### Calculated distance to the site's neighbours, change in volume per atom and maximum gap near the Fermi level of point defects in crystals that contain gallium

We calculated the distance to the site's neighbours, change in volume per atom and maximum gap near the Fermi level of 11 point defects in crystals that contain gallium with PBEsol, using the unnamed plane-wave code. The values are collected below.

```
crystal	crystal structure	defect	mean distance to neighbours (Å)	change in volume (%)	max. gap near the Fermi level (eV)
Ga3B4P7	I-4m2	12.5% Al	2.30	4.30	0.24
Ga5In2P7	Imm2	20% Hg	2.50	2.59	0.41
AlGaIn2As2P2	Cm	Sn-doped, cell of 32 atoms	2.58	0.91	0.50
AgGaS2	I-42d	As-doped, cell of 32 atoms	2.46	0.82	0.59
Al4Ga4As5P3	Pm	S-doped, cell of 32 atoms	2.45	0.46	0.61
Ga5As4P	Cm	Si-doped, cell of 50 atoms	2.37	-0.17	0.70
Ga3AsP2	Cmc2_1	Si-doped, cell of 24 atoms	2.32	-0.47	0.70
AlGaIn2N4	Cm	16.7% Si	1.79	-0.46	0.73
SrGa2Te2Se2	Cccm	Cl-doped, cell of 28 atoms	2.83	-0.47	1.02
Ga2S3	P6_1	Se-doped, cell of 30 atoms	2.43	0.72	1.71
Al3GaO6	Cm	N-doped, cell of 40 atoms	1.99	0.58	3.18
```

N-doped Al3GaO6 has the largest maximum gap near the Fermi level, at 3.18 eV. Ga3B4P7 with 12.5% Al has the smallest, at 0.24 eV. Sorting by change in volume per atom roughly reverses the order by maximum gap near the Fermi level: a larger change in volume per atom mostly goes with a smaller maximum gap near the Fermi level. The tendency does not hold for N-doped Al3GaO6 and Si-doped Ga3AsP2. With a change in volume per atom of 0.58 % against −0.47 %, N-doped Al3GaO6 still has a maximum gap near the Fermi level of 3.18 eV, which is larger than the 0.70 eV of Si-doped Ga3AsP2. The mean maximum gap near the Fermi level is 0.53 eV for the 6 crystals that contain phosphorus and 1.45 eV for all others.